Volume per atom and density of crystals that contain silicon

We calculated the volume per atom and density of 7 crystals that contain silicon with PBEsol. The calculations used VASP. The table gives the results. The mean atomic mass comes from the chemical formula, not from the calculations.

| crystal | structure | volume per atom (Å³) | mean atomic mass (u) | density (g/cm³) |
|---|---|---|---|---|
| W3MoSi8 | Immm | 13.4 | 72.7 | 9.0 |
| ZrVRuSi2 | I-4m2 | 15.1 | 59.9 | 6.6 |
| Ni2PdRuSi4 | Pm | 12.9 | 54.7 | 7.0 |
| Ni3RuSi4 | Pm | 12.2 | 48.7 | 6.6 |
| Si3Ge | P2/m | 20.6 | 39.2 | 3.2 |
| VNiSi4 | R-3m | 13.8 | 37.0 | 4.4 |
| MgSi2 | CdI2 type | 19.0 | 26.8 | 2.3 |

Si3Ge has the largest volume per atom, 20.6 Å³. Ni3RuSi4 has the smallest volume per atom, 12.2 Å³. Density and volume per atom mostly run in opposite directions. A higher density usually comes with a smaller volume per atom. An exception is W3MoSi8. Its density of 9.0 g/cm³ is higher than the 6.6 g/cm³ of Ni3RuSi4. Its volume per atom of 13.4 Å³ is larger than the 12.2 Å³ of Ni3RuSi4. The mean atomic mass of W3MoSi8 is 72.7 u, compared with 48.7 u for Ni3RuSi4. This outweighs the larger volume per atom of W3MoSi8, so W3MoSi8 is the denser of the two. On average, the volume per atom is 13.0 Å³ for the 3 crystals that contain nickel. For the rest, it is 17.0 Å³.